## Minimum direct gaps of crystals of space group I4/mmm

This table holds calculated minimum direct gaps for 8 crystals of space group I4/mmm. The method was LAK, run in VASP 6.6.1. The calculations used structures already relaxed with a different method, PBE. Unlike the other values, the mean atomic mass is simply worked out from the formula.

| crystal | mean atomic mass (u) | minimum direct gap (eV) |
|---|---|---|
| Sr2HfO4 | 59.7 | 4.6 |
| Bi2SeO2 | 105.8 | 1.9 |
| Sr3Zr2O7 | 46.4 | 4.1 |
| Li4AgCl5 | 31.3 | 4.7 |
| CsAgO | 85.6 | 1.8 |
| Ba2SnO4 | 65.3 | 3.7 |
| Zr3Hf2O10 | 52.7 | 4.1 |
| Sr4As2O | 73.8 | 1.8 |

Here minimum direct gap and mean atomic mass mostly move in opposite directions. A larger minimum direct gap usually comes with a lower mean atomic mass. Compare Sr2HfO4 and Sr3Zr2O7. Sr2HfO4 has the larger minimum direct gap, 4.6 eV against 4.1 eV. But its mean atomic mass, 59.7 u, is higher than the 46.4 u of Sr3Zr2O7.